The table lists lattice parameter a and Poisson's ratio for 12 crystals of the Cu3Au type. We compute every value with SevenNet-l3i5, running SevenNet.

| crystal | a (Å) | Poisson's ratio |
|---|---|---|
| GaNi3 | 3.5760 | 0.3392 |
| Pt3Sn | 4.0650 | 0.3985 |
| HfCo3 | 3.7283 | 0.4007 |
| ScGa3 | 4.1237 | 0.3686 |
| TaCo3 | 3.6411 | 0.3612 |
| MnAu3 | 4.0684 | 0.4186 |
| MnCu3 | 3.6905 | 0.3605 |
| MnZn3 | 3.8253 | 0.3857 |
| PdPt3 | 3.9688 | 0.3789 |
| TiCo3 | 3.6023 | 0.3670 |
| FePt3 | 3.8971 | 0.3476 |
| CaPb3 | 4.9780 | 0.4047 |

The Poisson's ratio runs from 0.3392 for GaNi3 up to 0.4186 for MnAu3. Lattice parameter a and Poisson's ratio tend to move together here: a larger lattice parameter a usually comes with a higher Poisson's ratio.

One exception shows up with ScGa3 and HfCo3: ScGa3 has the larger lattice parameter a (4.1237 Å against 3.7283 Å), and still its Poisson's ratio is lower, 0.3686 against 0.4007. Another pair that doesn't fit is FePt3 and TiCo3. If you put their numbers side by side, the lattice parameter a is 3.8971 Å for FePt3 and 3.6023 Å for TiCo3, so FePt3 has the larger lattice parameter a. The Poisson's ratio, though, is 0.3476 for FePt3 and 0.3670 for TiCo3, which makes it lower for FePt3.